We ran MACE-MPA-0 calculations in MACE 0.3.16 for 12 crystals that contain rubidium. The table shows the resulting maximum zone-centre phonon frequency without LO shift and longitudinal speed of sound.

```
crystal              max. phonon at Γ, no LO shift (cm⁻¹)  longitudinal speed of sound (km/s)
Rb2TaNbO6 (Fm-3m)                                     824                               6.968
CsRbAgAsCl6 (F-43m)                                   258                               3.157
RbBiTe2 (P6_3/mmc)                                    154                               2.513
Rb2Y2S3O (Pm)                                         364                               4.351
RbMgHBr2 (Pmmm)                                      1025                               3.696
RbSn2Sb3O12 (R-3)                                     814                               3.538
Rb4VS4 (P-43m)                                        350                               2.235
RbHf2GaO6 (P4/mmm)                                    705                               5.933
RbPt2S3 (R-3m)                                        332                               2.745
RbLuAsI (R3m)                                         159                               2.109
RbMg4As2P (P4/mmm)                                    283                               3.821
RbHf2InO6 (P4/mmm)                                    624                               5.548
```

Compare the longitudinal speed of sound and maximum zone-centre phonon frequency without LO shift columns. Mostly, where the longitudinal speed of sound is higher, the maximum zone-centre phonon frequency without LO shift is higher too. Not all crystals follow it. CsRbAgAsCl6 has a higher longitudinal speed of sound than Rb4VS4, 3.157 km/s versus 2.235 km/s. Its maximum zone-centre phonon frequency without LO shift, however, is lower: 258 cm⁻¹ versus 350 cm⁻¹. The maximum zone-centre phonon frequency without LO shift spans from 154 cm⁻¹ for RbBiTe2 to 1025 cm⁻¹ for RbMgHBr2.